**Minimum direct gap and mean nearest-neighbour distance of crystals that contain tin**

Listed are 9 crystals that contain tin with their minimum direct gap and mean nearest-neighbour distance, as calculated with PBE in CP2K 2026.2.

| crystal | structure | minimum direct gap (eV) | mean nearest-neighbour distance (Å) |
|---|---|---|---|
| SnPb5Se2S4 | C2/m | 0.291 | 3.0039 |
| Sn2TeS | Pm | 0.657 | 2.7573 |
| Si7Ge2Sn | R3m | 0.341 | 2.4047 |
| CsLuSn2O6 | I-42m | 0.308 | 2.2285 |
| MgSn2PbO6 | P4/mmm | 1.674 | 2.2047 |
| HfSnO4 | P2_1/c | 2.167 | 2.0870 |
| Zr3SnO8 | I-42m | 3.746 | 2.0600 |
| Sc2ZnSnO6 | P-6m2 | 0.350 | 2.0435 |
| Zr2TiSnO8 | I-42m | 1.946 | 1.9960 |

- In most cases the mean nearest-neighbour distance is smaller where the minimum direct gap is larger.
- The tendency does not hold for Sn2TeS and CsLuSn2O6: the minimum direct gap of Sn2TeS is larger (0.657 eV against 0.308 eV), while its mean nearest-neighbour distance is larger (2.7573 Å against 2.2285 Å).
- A second deviation occurs between MgSn2PbO6 and Sc2ZnSnO6, where the larger minimum direct gap belongs to MgSn2PbO6 (1.674 eV against 0.350 eV) but the mean nearest-neighbour distance of MgSn2PbO6, 2.2047 Å, is larger than that of Sc2ZnSnO6, 2.0435 Å.
- Of the crystals listed, Zr3SnO8 has the largest minimum direct gap (3.746 eV) and SnPb5Se2S4 the smallest minimum direct gap (0.291 eV).
- For the 6 crystals that contain oxygen, the mean minimum direct gap is 1.698 eV, against 0.430 eV for the others.